Unnamed-code calculations with PBEsol give the maximum zone-centre phonon frequency without LO shift and phonon-limited resistivity at 300 K of the 9 crystals that contain tungsten listed here.

```
crystal,"max. phonon at Γ, no LO shift (cm⁻¹)",resistivity from phonons at 300 K (μΩ cm)
NbW2 (I4/mmm),250.83,3.4
Nb3W5 (Im-3m),264.28,3.7
RhW (P4/mmm),184.50,6.8
Ta3W (Fm-3m),183.89,9.0
VWSi4 (Cmmm),433.90,13.5
WMoSiGe (P3m1),432.41,16.5
NbW2Si6 (Fmmm),417.15,17.0
TaWMoN3 (R3),560.95,25.5
ZrTi2WC4 (I-4m2),695.81,40.1
```

Crystals with a higher maximum zone-centre phonon frequency without LO shift mostly have a higher phonon-limited resistivity at 300 K as well. Counter to this, the phonon-limited resistivity at 300 K of NbW2 (3.4 μΩ cm) is lower than that of Ta3W (9.0 μΩ cm), although NbW2 has the higher maximum zone-centre phonon frequency without LO shift (250.83 cm⁻¹ against 183.89 cm⁻¹). ZrTi2WC4 has the highest maximum zone-centre phonon frequency without LO shift (695.81 cm⁻¹), Ta3W the lowest (183.89 cm⁻¹).

Some of these crystals exist only on paper, and calculations of this kind do not show whether all can be made.